## Change in volume per atom and maximum gap near the Fermi level of point defects in crystals that contain gallium

We ran PBEsol calculations in the unnamed code for 11 point defects in crystals that contain gallium. The table gives the resulting change in volume per atom and maximum gap near the Fermi level for each of them.

| crystal | crystal structure | defect | change in volume (%) | max. gap near the Fermi level (eV) |
|---|---|---|---|---|
| Al2GaAs2P | Cm | Se-doped, cell of 36 atoms | 0.599 | 1.3 |
| GaN | wurtzite | 6.25% O, +2% biaxial strain in the (0001) plane | 0.732 | 1.5 |
| Al2Ga2InAs5 | R3m | Ge-doped, cell of 40 atoms | 0.106 | 0.4 |
| Ti2GaPt2Sb | I-42d | Nb-doped, cell of 24 atoms | 0.543 | 0.8 |
| AlGaO3 | Cm | Zn-doped, cell of 30 atoms | 0.557 | 3.1 |
| Ga2AsP | P-4m2 | Ge-doped, cell of 32 atoms | 0.059 | 0.9 |
| AlGa2N3 | Imm2 | 25% Sn | 6.798 | 1.5 |
| Ga4In2As3P3 | P1 | Zn-doped, cell of 36 atoms | −1.536 | 0.7 |
| Al2GaInO6 | Cm | Hg-doped, cell of 40 atoms | −0.723 | 1.9 |
| VGaC2 | Cm | 10% W | 0.777 | 0.4 |
| GaP | zinc blende | 25% Ge | 1.660 | 0.4 |

In this table, the maximum gap near the Fermi level and the change in volume per atom show no clear relation. The change in volume per atom is largest for AlGa2N3 with 25% Sn (6.798 %) and smallest for Zn-doped Ga4In2As3P3 (−1.536 %). If you take only the 3 crystals that contain indium, the mean change in volume per atom is −0.718 %, compared with 1.466 % for the rest.